## Summary of density and volume per atom for crystals that contain gold

For 9 crystals that contain gold, the density and volume per atom were calculated with revPBE+D3(BJ) in Quantum ESPRESSO. The results are given in the following table. The mean atomic mass is included for reference. It is determined by the formula, not by the calculations.

| crystal | structure | density (g/cm³) | volume per atom (Å³) | mean atomic mass (u) |
|---|---|---|---|---|
| AlAuO2 | R-3m | 9.780 | 10.9 | 64.0 |
| Li3Au | Fm-3m | 6.737 | 13.4 | 54.4 |
| TlAuO2 | R-3m | 12.338 | 14.6 | 108.3 |
| Rb2AlAuF6 | Fm-3m | 5.085 | 16.6 | 50.9 |
| Al2Au | antifluorite | 7.947 | 17.5 | 83.6 |
| Ga2Au | antifluorite | 9.920 | 18.8 | 112.1 |
| AuBr | rock salt | 10.134 | 22.7 | 138.4 |
| In2Au | antifluorite | 10.089 | 23.4 | 142.2 |
| AuSb2 | fluorite | 9.555 | 25.5 | 146.8 |

- The volume per atom ranges from 10.9 Å³ for AlAuO2 to 25.5 Å³ for AuSb2.
- In general, crystals with a higher mean atomic mass also have a larger volume per atom, although the relation is not strict.
- The tendency is not followed by AlAuO2 and Rb2AlAuF6. Here AlAuO2 has the higher mean atomic mass, 64.0 u compared with 50.9 u, while its volume per atom of 10.9 Å³ is smaller than the value of 16.6 Å³ for Rb2AlAuF6.
- Averaged over the 3 crystals that contain aluminium, the volume per atom is 15.0 Å³. For the others, the average is 19.7 Å³.